## Formation energy, density and mean nearest-neighbour distance of crystals of space group Cm

I calculated the formation energy, density and mean nearest-neighbour distance of 9 crystals of space group Cm with LDA in CP2K, and the table below lists the results.

| crystal | formation energy (eV/atom) | density (g/cm³) | mean nearest-neighbour distance (Å) |
|---|---|---|---|
| AlGa3SbPN2 | −0.29 | 5.09 | 2.0490 |
| ScAl3O6 | −3.40 | 3.94 | 1.8507 |
| Bi2Sb2Te2SeS3 | −0.23 | 6.81 | 2.6937 |
| AlGa3In2P6 | −0.15 | 4.60 | 2.3970 |
| ScGa2BN4 | −0.96 | 5.04 | 1.7597 |
| ZnCd2HgSe4 | −0.47 | 6.41 | 2.5211 |
| Tl5BiSb4 | 0.16 | 7.82 | 2.8653 |
| Mn2BiSbSe4I2 | −0.43 | 6.55 | 2.6634 |
| Si5GeSnC3 | 0.24 | 4.39 | 1.9911 |

I get the smallest mean nearest-neighbour distance for ScGa2BN4 (1.7597 Å) and the largest mean nearest-neighbour distance for Tl5BiSb4 (2.8653 Å). As a rough rule, a higher density comes with a larger mean nearest-neighbour distance in these crystals. One exception is ScGa2BN4: its density is higher than that of Si5GeSnC3 (5.04 g/cm³ against 4.39 g/cm³), yet its mean nearest-neighbour distance is smaller (1.7597 Å against 1.9911 Å). I expect the LDA volumes to be slightly too small and the densities slightly too high. Not all of these crystals are known to be makeable. Calculations like these cannot settle that, and some exist only on paper.